## Listing of density, volume per atom and formation energy for crystals of space group Pm

The table lists density, volume per atom and formation energy for 10 crystals of space group Pm, calculated with PET-OMAD-S in UPET 0.3.1. The calculations do not produce the mean atomic mass. The formula determines it. These calculations do not show whether all of these crystals can be made. Some exist only on paper.

| crystal | density (g/cm³) | volume per atom (Å³) | mean atomic mass (u) | formation energy (eV/atom) |
|---|---|---|---|---|
| GaIn3SbAs3 | 5.58 | 28.299 | 95 | -0.151 |
| GaInAs2 | 5.46 | 25.422 | 84 | -0.234 |
| AlGa2InAs4 | 5.00 | 24.127 | 73 | -0.294 |
| AlGa3As3N | 5.10 | 19.340 | 59 | -0.285 |
| Si4Ge3Sn | 4.12 | 22.593 | 56 | 0.060 |
| GeSn2N4 | 5.90 | 14.729 | 52 | 0.107 |
| Ti3NbSi3Ge | 5.50 | 14.858 | 49 | -0.541 |
| Si3Ge4C | 4.36 | 18.405 | 48 | 0.254 |
| Ti3MoSi4 | 5.12 | 14.271 | 44 | -0.743 |
| ZrSi7C8 | 3.61 | 11.050 | 24 | -0.138 |

The formation energy is highest for Si3Ge4C, at 0.254 eV/atom, and lowest for Ti3MoSi4, at -0.743 eV/atom. No clear trend links formation energy to density in this table. Averaged over the 4 crystals that contain germanium, the formation energy is -0.030 eV/atom. The others average -0.307 eV/atom.